Results for sheets that contain bismuth: energy above the bulk and electron affinity

This table gives computed energy above the bulk and electron affinity for 15 sheets that contain bismuth. The calculations used r2SCAN+rVV10 as implemented in VASP 6.6.1.

| crystal | form | energy above the bulk (J/m²) | electron affinity (eV) |
|---|---|---|---|
| Bi2S3 | single layer | 0.27 | 5.2 |
| Bi2Se2S | 2 layers | 0.29 | 5.1 |
| Ge2Bi2Se5 | single layer | 0.29 | 4.8 |
| BiSbTeSe2 | single layer | 0.31 | 4.7 |
| Bi2BrClO2 | single layer | 0.36 | 4.6 |
| Bi4Sb2Te8S | 2 layers | 0.29 | 4.5 |
| BiSb5Te6Se3 | 2 layers | 0.30 | 4.4 |
| BiSbTe2S | single layer | 0.30 | 4.4 |
| PbBi2Te4 | 2 layers | 0.30 | 4.3 |
| Bi2Te3 | single layer | 0.29 | 4.3 |
| SnBiSbTe4 | 2 layers | 0.30 | 4.3 |
| GeSnBi4Te8 | 2 layers | 0.30 | 4.3 |
| GeBi2Te4 | 2 layers | 0.30 | 4.1 |
| AgBiP2Se6 | 2 layers | 0.28 | 4.0 |
| NbSn2BiO6 | single layer | 0.25 | 2.8 |

The electron affinity spans from 2.8 eV for NbSn2BiO6 to 5.2 eV for Bi2S3. Knowing the energy above the bulk of a crystal here does not indicate its electron affinity in any clear way. For the 3 crystals that contain tin, the electron affinity averages 3.8 eV. For the others, it averages 4.5 eV.